We calculated the lattice parameter a, band gap and formation energy for 8 crystals of space group P-43m and collected the results in the table below. The method was TM, and the program was VASP 6.6.1.

```
crystal   a (Å)  band gap (eV)  formation energy (eV/atom)
Ca4H7F    5.394           1.15                     -1.0362
Ca4H3F5   5.431           4.80                     -2.7487
Cu3PSe4   5.446           0.00                     -0.0091
Cu3AsSe4  5.522           0.00                     -0.0297
TaCu3Se4  5.544           0.42                     -0.2020
Zn3HgTe4  6.181           0.98                     -0.2677
ZnHg3Te4  6.408           0.00                     -0.1305
ZnPb3Te4  6.924           0.00                     -0.0754
```

When we sorted the crystals by band gap, the formation energy mostly went the other way: where the band gap was larger, the formation energy was usually lower.